Listed below are the calculated mean nearest-neighbour distance, elastic constant C44, elastic constant C33 and shear modulus of 13 crystals that contain silicon. The calculations were done with MACE-MPA-0 in MACE 0.3.16.

| crystal | structure | mean nearest-neighbour distance (Å) | C44 (GPa) | C33 (GPa) | shear modulus (GPa) |
|---|---|---|---|---|---|
| TaNbSi2 | R-3m | 2.543 | 159.7 | 179 | 93 |
| NiIrSi4 | P4/mmm | 2.389 | 44.8 | 217 | 40 |
| La2CuAgSi2 | P-6m2 | 2.744 | 28.3 | 72 | 32 |
| ZnSiO3 | R-3 | 1.833 | 19.8 | 260 | 56 |
| SiGe3Sn2 | P3m1 | 2.529 | 20.2 | 97 | 23 |
| ScIrSi3 | I4mm | 2.442 | 45.9 | 279 | 39 |
| Co2PdSi6 | P-3m1 | 2.312 | 55.4 | 246 | 51 |
| MgSiO3 | R-3 | 1.829 | 93.5 | 338 | 117 |
| ZrTa2SiC2 | P-3m1 | 2.303 | 59.8 | 268 | 77 |
| SiGe2Pb | R3m | 2.501 | 17.6 | 87 | 19 |
| LaMgSi | I4_1md | 2.842 | 31.9 | 112 | 32 |
| Cr3ReSi4 | R3 | 2.374 | 129.9 | 379 | 125 |
| Ru4Si3Sn | R3 | 2.446 | 87.3 | 265 | 92 |

Looking down the table, one sees that the elastic constant C44 mostly follows the shear modulus: crystals with a higher shear modulus usually have a higher elastic constant C44. ZnSiO3 is an exception to this trend: its shear modulus is higher than that of ScIrSi3 (56 GPa against 39 GPa), yet its elastic constant C44 is lower (19.8 GPa against 45.9 GPa).